### Table of lattice parameter c, Debye temperature and volume per atom for crystals of space group R3c that contain oxygen

None of the numbers below were measured. The lattice parameter c, Debye temperature and volume per atom of these 9 crystals of space group R3c that contain oxygen were calculated with MACE-MPA-0 in MACE.

```
crystal    c (Å)  elastic Debye temperature (K)  volume per atom (Å³)
AlFeO3   13.4344                            694                 9.656
ScAlO3   13.3305                            781                10.020
CrFeO3   13.7706                            558                10.463
ScGaO3   13.9499                            585                10.955
LiNbO3   14.2041                            466                11.183
LuGaO3   14.0230                            415                11.581
VInO3    14.0600                            470                11.744
ScInO3   14.6317                            517                12.625
ZrMnO3   14.7858                            485                13.056
```

Of all the crystals here, ZrMnO3 has the largest volume per atom (13.056 Å³) and AlFeO3 the smallest (9.656 Å³). A larger volume per atom mostly comes with a larger lattice parameter c. Compare ScAlO3 with AlFeO3. ScAlO3 has a larger volume per atom, 10.020 Å³ against 9.656 Å³, and still its lattice parameter c, at 13.3305 Å, is smaller than that of AlFeO3, at 13.4344 Å. In ScAlO3 10.020 Å³, ScGaO3 10.955 Å³, ScInO3 12.625 Å³, one element moves down its group while the rest stay the same, and each step raises the volume per atom.